Band gaps computed for crystals of two elements

VASP was used to calculate band gaps at the revPBE+D4 level for 13 crystals of two elements, and the table reports the values obtained. Mean atomic mass is listed for reference. It is determined by the formula and not by the calculations.

```
crystal     structure  band gap (eV)  mean atomic mass (u)
BiTe        rock salt            0.0                168.29
CdTe        rock salt            0.0                120.00
HgS       zinc blende            0.0                116.33
NbTe          WC type            0.0                110.25
SnSe        rock salt            0.7                 98.84
InSe             C2/m            0.6                 96.90
CuI       zinc blende            1.4                 95.22
GaAs      zinc blende            0.6                 72.32
CdS       zinc blende            1.3                 72.23
ZnSe      zinc blende            1.5                 72.18
ZnS          wurtzite            2.4                 48.72
K2S      antifluorite            2.5                 36.75
NaCl        CsCl type            4.2                 29.22
```

Splitting the table into the 3 crystals that contain tellurium and the remainder gives mean band gaps of 0.0 eV and 1.5 eV, respectively. In general, where the mean atomic mass is higher, the band gap is smaller. SnSe and GaAs deviate from this tendency. SnSe has the higher mean atomic mass of the two (98.84 u against 72.32 u), yet its band gap is larger than that of GaAs (0.7 eV against 0.6 eV). Measured band gaps are usually larger than those calculated with revPBE+D4.